Calculated defect formation energy and maximum shift of a host atom of point defects in crystals that contain tin

For 14 point defects in crystals that contain tin, the table lists defect formation energy and maximum shift of a host atom as calculated at the MACE-MPA-0+D3(BJ) level in MACE 0.3.16.

```
crystal       crystal structure                                             defect  defect formation energy (eV)  max. shift of a host atom (Å)
ZnCdSn2O6                    R3                Zn-on-Cd antisite, cell of 40 atoms                          −0.2                           0.15
HfSnSeS3                   P3m1          S vacancy (site 2 of 3), cell of 23 atoms                           3.7                           0.15
Ge2SnO6                      C2                  Ge interstitial, cell of 37 atoms                           1.2                           1.58
HfPtSnSe6                  P3m1                       Hf vacancy, cell of 35 atoms                           6.3                           0.33
TiNiSn             half-Heusler                Sn-on-Ti antisite, cell of 24 atoms                           1.6                           0.06
SiGeSn2O8                   I-4  Si-on-Sn antisite (8-fold site), cell of 24 atoms                           0.1                           0.36
CdSnAs2                   I-42d                Cd-on-As antisite, cell of 32 atoms                           1.1                           0.64
ZrSnSe2S2                  P3m1         S vacancy (next to 3 Sn), cell of 23 atoms                           1.6                           0.76
RbKSn2O3                   R-3m                       Sn vacancy, cell of 27 atoms                           2.9                           0.63
Zr2TiSnN4Cl4               Fmm2                  Zr interstitial, cell of 37 atoms                          −1.3                           0.85
Si2SnC3                    P3m1                       Sn vacancy, cell of 23 atoms                           3.5                           0.15
SnO2                   P4_2/mnm                  Li interstitial, cell of 25 atoms                          −1.2                           0.12
HfSn2Se6                   C2/m                  Cu interstitial, cell of 28 atoms                          −0.1                           0.26
Sn2SeS3                      Cm   S-on-Se antisite (site 2 of 2), cell of 24 atoms                          −0.2                           0.06
```

There is no evident tendency linking maximum shift of a host atom and defect formation energy among these entries. The defects are neutral, and their energies are for atoms exchanged with the pure elements.